In this section we look at 13 crystals that contain potassium, whose density, density of states near the Fermi level, Fermi velocity and mean nearest-neighbour distance were calculated with PBEsol in GPAW and are given in the table below.

```
crystal    structure  density (g/cm³)  DOS within 0.2 eV of the Fermi level (states/eV per atom)  mean Fermi velocity (×10⁵ m/s)  mean nearest-neighbour distance (Å)
KC       zinc blende            1.303                                                       3.42                             0.9                                2.765
CsK           P4/mmm            1.641                                                       0.95                             4.9                                4.838
KTiSeO          Pmm2            3.264                                                       0.53                             1.9                                2.238
KTiPBr           R3m            3.510                                                       0.50                             1.0                                2.708
KSnS2           R-3m            3.716                                                       0.75                             2.5                                2.832
KVO2          P4/mmm            4.081                                                       0.68                             1.9                                2.233
KTiSe2           R3m            4.421                                                       0.50                             2.2                                2.744
KVSe2            R3m            4.500                                                       1.07                             0.9                                2.720
KZn2Ga         F-43m            4.858                                                       0.43                             7.8                                2.985
KMoSO            R3m            4.994                                                       0.45                             4.3                                2.333
KVTe2            R3m            5.067                                                       0.98                             1.2                                2.925
KAg2Sb       Heusler            6.945                                                       0.16                             6.9                                3.081
KGaHg2         F-43m            8.580                                                       0.42                             8.7                                3.177
```

In most cases, a crystal with a higher Fermi velocity has a lower density of states near the Fermi level, though this should be read as a tendency rather than a strict rule. Looking closely, CsK and KTiPBr do not fit the pattern. The Fermi velocity is 4.9 ×10⁵ m/s for CsK and 1.0 ×10⁵ m/s for KTiPBr, while the density of states near the Fermi level is 0.95 states/eV per atom for CsK and 0.50 states/eV per atom for KTiPBr, so the density of states near the Fermi level of CsK is higher. Splitting the table into the 3 crystals that contain vanadium and those that do not, we find mean values of the Fermi velocity of 1.3 ×10⁵ m/s and 4.1 ×10⁵ m/s respectively.